**Calculated defect formation energy and maximum shift of a host atom of point defects in crystals that contain aluminium**

The defect formation energy and maximum shift of a host atom of 12 point defects in crystals that contain aluminium are listed below. They were computed with VASP 6.6.1, using PBE.

| crystal | crystal structure | defect | defect formation energy (eV) | max. shift of a host atom (Å) |
|---|---|---|---|---|
| Sc2AlGaN4 | R3m | Sc-on-Ga antisite, cell of 32 atoms | -3.7 | 0.06 |
| BaHfAl4 | R3m | Hf vacancy, +1% biaxial strain in the (111) plane, cell of 23 atoms | -0.1 | 0.38 |
| AlInSbAs | R3m | Sb-on-As antisite, cell of 28 atoms | 0.5 | 0.16 |
| AlIn7N8 | P-42m | H interstitial, cell of 33 atoms | 0.7 | 0.23 |
| TiTa2NbAl12 | Pmmm | Ta-on-Al antisite (site 6 of 6), cell of 32 atoms | 1.5 | 0.05 |
| Al3Pd4Si | R3 | Pd vacancy (next to 5 Al, 6 Pd and 2 Si), cell of 31 atoms | 2.0 | 0.12 |
| Lu2Al3Fe | R-3m | Lu vacancy, cell of 23 atoms | 2.2 | 0.21 |
| AlIn3As4 | R3m | As interstitial, cell of 33 atoms | 2.3 | 1.36 |
| Al2SbAs | P-4m2 | As vacancy, cell of 31 atoms | 3.9 | 0.29 |
| AlGa2N3 | P6_3mc | N vacancy (next to 3 Al and 1 Ga), cell of 35 atoms | 5.2 | 0.15 |
| ScAl3N4 | Pm-3m | N vacancy (next to 6 Al), cell of 31 atoms | 5.3 | 0.07 |
| Al2GaInN4 | I-4 | Al vacancy (site 1 of 2), cell of 31 atoms | 8.9 | 0.25 |

Of all crystals in the table, the Al vacancy in Al2GaInN4 has the highest defect formation energy, at 8.9 eV. The lowest defect formation energy belongs to the Sc-on-Ga antisite in Sc2AlGaN4, at -3.7 eV. The data give no clear trend between the maximum shift of a host atom and the defect formation energy.

Only neutral defects are considered. Atoms removed or added are exchanged with the pure elements.